Listed below are the density, band gap and mean nearest-neighbour distance of 19 crystals of space group I-42m, as calculated using PBE+D3(BJ) and the CP2K 2026.2 code. The values of the mean atomic mass derive from the formula of each crystal, not from the calculations.

| crystal | density (g/cm³) | band gap (eV) | mean nearest-neighbour distance (Å) | mean atomic mass (u) |
|---|---|---|---|---|
| Al2GaInN4 | 5.1 | 1.865 | 1.9471 | 36.82 |
| Li3PS4 | 2.0 | 2.791 | 2.1835 | 22.50 |
| Li3PSe4 | 3.5 | 1.716 | 2.3402 | 45.96 |
| CdCu2SnS4 | 4.8 | 0.000 | 2.3490 | 60.81 |
| ZnCu2GeSe4 | 5.5 | 0.000 | 2.4073 | 72.62 |
| Ga4As3P | 5.0 | 0.655 | 2.4107 | 66.83 |
| Cu2ZnSnSe4 | 5.6 | 0.000 | 2.4344 | 78.38 |
| Ga4SbAs2P | 5.1 | 0.424 | 2.4346 | 72.68 |
| CdCu2SnSe4 | 5.7 | 0.000 | 2.4653 | 84.26 |
| CdAg2GeSe4 | 5.6 | 0.000 | 2.4963 | 89.58 |
| CaCu2SnSe4 | 4.9 | 0.302 | 2.5042 | 75.22 |
| Ga4Bi2SbP | 6.3 | 0.000 | 2.5238 | 106.20 |
| ZnCu2GeTe4 | 5.9 | 0.000 | 2.5820 | 96.94 |
| In4SbP3 | 5.0 | 0.146 | 2.5951 | 84.25 |
| In4As3P | 5.3 | 0.000 | 2.6029 | 89.38 |
| In2CdSe4 | 5.5 | 0.703 | 2.6366 | 93.99 |
| CdCu2SnTe4 | 6.0 | 0.000 | 2.6405 | 108.58 |
| In4SbAs3 | 5.5 | 0.000 | 2.6804 | 100.73 |
| K2AlInTe4 | 4.7 | 1.194 | 2.9120 | 91.30 |

Of all entries, K2AlInTe4 shows the largest mean nearest-neighbour distance, 2.9120 Å, and Al2GaInN4 the smallest, 1.9471 Å. The data suggest that the mean atomic mass is generally higher in crystals whose mean nearest-neighbour distance is larger. One departure from the trend involves K2AlInTe4 and Ga4Bi2SbP: K2AlInTe4 has the larger mean nearest-neighbour distance of the two (2.9120 Å versus 2.5238 Å) but the lower mean atomic mass (91.30 u versus 106.20 u). In4SbP3 and CdAg2GeSe4 likewise do not follow the tendency. With 2.5951 Å, the mean nearest-neighbour distance of In4SbP3 is larger than the 2.4963 Å of CdAg2GeSe4, but its mean atomic mass (84.25 u) is lower than that of CdAg2GeSe4 (89.58 u). Replacing one element by the next member of its group raises the mean nearest-neighbour distance each time: CdCu2SnS4 2.3490 Å, CdCu2SnSe4 2.4653 Å, CdCu2SnTe4 2.6405 Å.